**Calculated volume per atom, formation energy and density of crystals that contain copper**

The volume per atom, formation energy and density of 10 crystals that contain copper were computed with PBEsol. SIESTA was used for all runs, and the table shows the results. Calculations of this kind do not tell us whether each crystal can be made. Some of them exist only on paper.

| crystal | volume per atom (Å³) | formation energy (eV/atom) | density (g/cm³) |
|---|---|---|---|
| SrCu2SnSe4 (Ama2) | 24.48 | -0.693 | 5.50 |
| InCuSe2 (Amm2) | 24.95 | -0.310 | 5.60 |
| In2CuAgSe4 (Aem2) | 26.43 | -0.321 | 5.63 |
| SrCuGe3 (I4mm) | 19.85 | -0.398 | 6.17 |
| GaCuSn2O6 (R3) | 11.55 | -1.403 | 6.71 |
| AlCu2Ru (P-3m1) | 12.81 | 0.117 | 8.27 |
| SrCuAuGe2 (I-4m2) | 19.73 | -0.464 | 8.30 |
| NiCu2 (C2/m) | 10.91 | 0.037 | 9.43 |
| Cu2Au (CdI2 type) | 13.66 | 0.085 | 13.13 |
| CuAu3 (Cu3Au type) | 15.77 | -0.015 | 17.22 |

In general, a larger volume per atom goes with a lower density. CuAu3 and GaCuSn2O6 break the tendency. With 15.77 Å³, CuAu3 has a larger volume per atom than GaCuSn2O6, which has 11.55 Å³. Yet the density of CuAu3, 17.22 g/cm³, is higher than that of GaCuSn2O6, 6.71 g/cm³. CuAu3 has more volume per atom than GaCuSn2O6, yet a higher density. Its atoms are heavier on average (163.6 u against 46.7 u). That accounts for the higher density.